Crystals that contain carbon and their calculated density of states near the Fermi level and density

The density of states near the Fermi level and density of 7 crystals that contain carbon are listed in the table below. All values were calculated at the PBE level with Quantum ESPRESSO 7.5.

```
crystal    structure  DOS within 0.2 eV of the Fermi level (states/eV per atom)  density (g/cm³)
Ge2Sn3C        I-4m2                                                        0.2            5.711
Ni3C            R-3c                                                        0.7            7.907
GaMo2C      P6_3/mmc                                                        0.6            8.482
CrWMoC2          R3m                                                        0.6           10.781
ZrV3C4          R-3m                                                        0.5            6.105
TiW2Si2C5        R3m                                                        0.4            7.381
OsBC           P-6m2                                                        0.7           12.517
```

In most cases, the density is higher where the density of states near the Fermi level is higher. This tendency does not hold for Ni3C and CrWMoC2. Although Ni3C has the higher density of states near the Fermi level of the two (0.7 states/eV per atom against 0.6 states/eV per atom), its density, 7.907 g/cm³, is lower than that of CrWMoC2, 10.781 g/cm³. The highest density in the table is found for OsBC (12.517 g/cm³), and the lowest for Ge2Sn3C (5.711 g/cm³).